Below are 11 point defects in crystals that contain lanthanum with their maximum shift of a host atom, defect formation energy and outward shift of the neighbours, all calculated with SevenNet-l3i5 using SevenNet 0.13.0.

| crystal | crystal structure | defect | max. shift of a host atom (Å) | defect formation energy (eV) | mean outward shift of neighbours (Å) |
|---|---|---|---|---|---|
| La2O3 | Ia-3 | La vacancy (site 1 of 2), cell of 39 atoms | 0.48 | 12.244 | 0.4 |
| La5YO9 | Cm | La vacancy (site 1 of 5), cell of 44 atoms | 1.04 | 11.316 | 0.3 |
| La2CuO4 | Cmce | La vacancy, cell of 27 atoms | 0.63 | 8.381 | 0.3 |
| La2Ti2SiO9 | C2/m | Ti vacancy (site 1 of 2), cell of 27 atoms | 0.29 | 14.078 | 0.2 |
| LaIrSi3 | I4mm | Si vacancy (4-fold site), cell of 24 atoms | 0.12 | 1.372 | 0.1 |
| La2CuIr4Si3 | P-4m2 | Si vacancy (5-fold site), cell of 29 atoms | 0.61 | 3.223 | 0.1 |
| La2Ti2O7 | Cmc2_1 | O vacancy (site 3 of 7), cell of 43 atoms | 0.51 | 5.101 | 0.1 |
| LaBi2ClO4 | P4/mmm | La-on-Bi antisite, cell of 32 atoms | 0.18 | -5.590 | 0.1 |
| LaOs4As12 | Im-3 | Os vacancy, cell of 33 atoms | 0.06 | 2.064 | -0.1 |
| La2Lu2Y2O9 | P3m1 | Lu-on-Y antisite (site 1 of 2), cell of 45 atoms | 0.13 | -0.171 | -0.1 |
| LaAlO3 | R-3c | O vacancy, cell of 39 atoms | 0.14 | 7.295 | -0.1 |

Of these, the La vacancy in La5YO9 has the largest maximum shift of a host atom (1.04 Å) and the Os vacancy in LaOs4As12 the smallest maximum shift of a host atom (0.06 Å). Where the maximum shift of a host atom is larger, the outward shift of the neighbours tends to be larger as well. The Si vacancy in La2CuIr4Si3 and the Ti vacancy in La2Ti2SiO9 go against it. Although the maximum shift of a host atom of the Si vacancy in La2CuIr4Si3 (0.61 Å) is larger than that of the Ti vacancy in La2Ti2SiO9 (0.29 Å), its outward shift of the neighbours (0.1 Å) is smaller than the 0.2 Å of the Ti vacancy in La2Ti2SiO9.